I calculated the maximum shift of a host atom and defect formation energy of 12 point defects in crystals that contain potassium with MACE-MPA-0, using MACE 0.3.16, and collect the results in the table below.

```
crystal,crystal structure,defect,max. shift of a host atom (Å),defect formation energy (eV)
KTaO3,cubic perovskite,"Ta vacancy, cell of 34 atoms",0.177,16.9
K2NbSbO6,Pmm2,"Sb vacancy, cell of 39 atoms",0.127,10.3
KLaTi2O6,Amm2,"O vacancy (site 2 of 4), cell of 29 atoms",0.208,4.2
KNb2CuO6,R32,"O vacancy (3-fold site), cell of 39 atoms",1.015,3.5
RbKIBr,P4/mmm,"Br vacancy, cell of 31 atoms",0.380,3.3
KMgP,Cmme,"Cu interstitial, −4.5% biaxial strain in the (110) plane, cell of 25 atoms",0.484,1.8
K2S,antifluorite,"K interstitial, cell of 25 atoms",0.190,0.6
KMgBi,P4/nmm,"Ar interstitial, cell of 25 atoms",0.068,0.5
KAg3Se2,C2/m,"Ag vacancy (next to 7 Ag and 3 Se), cell of 35 atoms",0.599,0.2
CsKH2F4,I422,"Cs-on-K antisite, −1.5% biaxial strain in the (001) plane, cell of 32 atoms",0.225,-0.1
KTlI2,P4/mmm,"K-on-Tl antisite, cell of 32 atoms",0.028,-1.6
KBa4Sb3O,I4/mcm,"O interstitial, cell of 37 atoms",0.305,-2.5
```

In this set, the defect formation energy is highest for the Ta vacancy in KTaO3 and lowest for the O interstitial in KBa4Sb3O, at 16.9 eV and −2.5 eV respectively. Knowing the maximum shift of a host atom of a crystal here gives no clear indication of its defect formation energy. The 5 crystals that contain oxygen have a mean defect formation energy of 6.5 eV, compared with 0.7 eV for the remaining ones. Each defect is treated as neutral, and atoms exchanged in forming it are referred to the pure elements.